## Calculated band gap on the k-point mesh and net spin moment per atom of crystals that contain fluorine

This table holds calculated band gap on the k-point mesh and net spin moment per atom for 11 crystals that contain fluorine, obtained with PBE+U in VASP 6.6.1. Gaps under 0.1 eV are given as zero.

```
crystal      structure  gap on the k-point mesh (eV)  net moment per atom (μB)
K2CaCo2F8         R-3m                           3.4                     0.462
NiSnOF5           C2/m                           0.4                     0.375
Li2VF5            C2/c                           2.5                     0.250
Na2VCdF7          Imma                           2.5                     0.182
KVZnF7            Cmcm                           2.0                     0.100
Na2Ni2F7          Imma                           1.5                     0.091
Na2Fe2F7          Imm2                           1.6                     0.091
Ba2Mn2CoF10       C2/m                           3.2                     0.000
ScCoF5            Cmcm                           3.3                     0.000
MnCoNiF6        P4_2nm                           3.3                     0.000
RbZnCoF6          Imma                           1.4                     0.000
```

The values showed no evident connection between net spin moment per atom and band gap on the k-point mesh.

Whether all of these crystals can be made was not settled by the calculations, and some are known only on paper.